Volumes per atom for a set of crystals that contain phosphorus

The following table gathers calculated volumes per atom for 9 crystals that contain phosphorus. The calculations were performed in VASP at the PBEsol level. The mean atomic mass requires no calculation, being determined by the composition.

```
crystal	mean atomic mass (u)	volume per atom (Å³)
Ba2Hf2P3Br3 (P-6m2)	96.43	26.3
Al2In2As3P (Amm2)	67.42	24.7
MgSnAsP (R3m)	62.23	26.2
Al2InSbP2 (Imm2)	58.75	24.5
LaRu4P12 (Im-3)	53.82	15.2
Ge3P4 (P-43m)	48.83	19.7
FeCoP (Pnma)	48.58	10.5
MnCr2P3 (P-3m1)	41.98	11.9
Cu2P2O7 (C2/m)	27.37	11.1
```

Of the crystals in the table, Ba2Hf2P3Br3 has the largest volume per atom, at 26.3 Å³, and FeCoP the smallest, at 10.5 Å³. The volume per atom and the mean atomic mass broadly rise together: where the one is larger, the other is usually higher as well. Compare MgSnAsP with Al2In2As3P: the volume per atom is larger for MgSnAsP (26.2 Å³, against 24.7 Å³), whereas the mean atomic mass is lower (62.23 u, against 67.42 u). With volumes per atom of 26.3 Å³ and 26.2 Å³, Ba2Hf2P3Br3 and MgSnAsP are hardly distinguishable in this respect, yet the mean atomic mass is 96.43 u for the one and 62.23 u for the other.